Table of band gaps for crystals that contain oxygen

For 12 crystals that contain oxygen, the band gaps below were calculated with LDA using Elk. The crystal structures were relaxed beforehand with PBE. The mean atomic mass is taken from the formula, not from any calculation.

| crystal | band gap (eV) | mean atomic mass (u) |
|---|---|---|
| SiO2 (rutile) | 5.07 | 20.03 |
| YScAl2O6 (P-3m1) | 3.70 | 28.38 |
| CaO (rock salt) | 3.49 | 28.04 |
| SrO (rock salt) | 3.18 | 51.81 |
| Ba2TiSnO6 (Fm-3m) | 2.64 | 53.72 |
| Ba2NbBiO6 (Fm-3m) | 2.23 | 67.25 |
| BaO (rock salt) | 1.96 | 76.66 |
| ZnO (P4_2/mnm) | 0.68 | 40.69 |
| SnO2 (rutile) | 0.46 | 50.24 |
| NaInO (P4/mmm) | 0.00 | 51.27 |
| Ag2O (Pn-3m) | 0.00 | 77.25 |
| Ag2O (CdI2 type) | 0.00 | 77.25 |

Down the group, the band gap decreases step by step: CaO 3.49 eV, SrO 3.18 eV, BaO 1.96 eV. Mean atomic mass and band gap tend to run opposite ways: a higher mean atomic mass mostly means a smaller band gap.

BaO and NaInO run against the tendency. BaO has the higher mean atomic mass, 76.66 u against 51.27 u, yet the larger band gap, 1.96 eV against 0.00 eV. With almost equal mean atomic mass, 51.81 u for SrO and 51.27 u for NaInO, the two differ clearly in band gap: 3.18 eV against 0.00 eV.